# Table of minimum direct gap and formation energy for crystals that contain selenium

This exercise uses calculated data for 7 crystals that contain selenium. The table gives minimum direct gap and formation energy, obtained with PBE+D3(BJ) in VASP 6.6.1. One column is not a calculated result. The mean atomic mass follows from the formula of each crystal.

```
crystal,mean atomic mass (u),minimum direct gap (eV),formation energy (eV/atom)
PSeS (C2/m),47,0.601,-0.016
AgBiSe2 (P3m1),119,1.102,-0.069
Sb8Te6Se5S (P1),108,0.157,-0.175
MoTeSe (P3m1),101,0.742,-0.448
Sn5Se3S7 (P3m1),70,0.864,-0.472
Bi4Se3SI4 (Pm),134,1.536,-0.594
NbReSe2S2 (Cm),84,1.246,-0.841
```

A tendency appears when we sort by the minimum direct gap. As the minimum direct gap becomes larger, the formation energy mostly becomes lower. AgBiSe2 and MoTeSe run against this tendency. Although AgBiSe2 has the larger minimum direct gap (1.102 eV, compared with 0.742 eV for MoTeSe), its formation energy of −0.069 eV/atom is higher than the −0.448 eV/atom of MoTeSe. The minimum direct gap ranges from 0.157 eV for Sb8Te6Se5S to 1.536 eV for Bi4Se3SI4. So Bi4Se3SI4 has the largest value, and Sb8Te6Se5S has the smallest.